Table of crystals of four elements with band gaps

For 15 crystals of four elements I calculated the band gaps with HSEsol, using VASP 6.6.1, and collected the results in the table below. Before these calculations, the structures had been relaxed with a different method, PBEsol. Keep in mind that the mean atomic mass comes from the formula, not from the calculations.

```
crystal              mean atomic mass (u)  band gap (eV)
LaYGa2O6 (R32)                      46.33           5.61
LiNiPO4 (Pnma)                      22.94           4.96
NaLiH4N2 (Fdd2)                      7.75           3.59
SrCaTi2O6 (Cmcm)                    31.94           3.46
BaCaTi2O6 (Cmcm)                    36.91           3.27
KLaTi2O6 (P4/mmm)                   36.97           3.23
LaTiAgO4 (I4mm)                     51.23           3.03
Al5InAg6O12 (P-31m)                 45.37           2.69
Y3BiSe2O4 (Amm2)                    69.76           2.54
Na3PSe2S2 (Fmm2)                    40.25           2.44
Al3Ga2In3N8 (Cm)                    42.31           2.06
NaAsPI (P4mm)                       63.95           1.30
GaInAsP (R3m)                       72.61           0.62
CuAsPI (Pmm2)                       74.09           0.00
Au2HgSiTe4 (I-42m)                 141.63           0.00
```

The mean band gap is 0.64 eV for the 3 crystals that contain arsenic and 3.07 eV for all the others. Looking down the columns, crystals with a larger band gap usually show a lower mean atomic mass. Compare LaYGa2O6 with BaCaTi2O6. Although LaYGa2O6 has the larger band gap, 5.61 eV against 3.27 eV, its mean atomic mass of 46.33 u is higher than that of BaCaTi2O6, 36.91 u.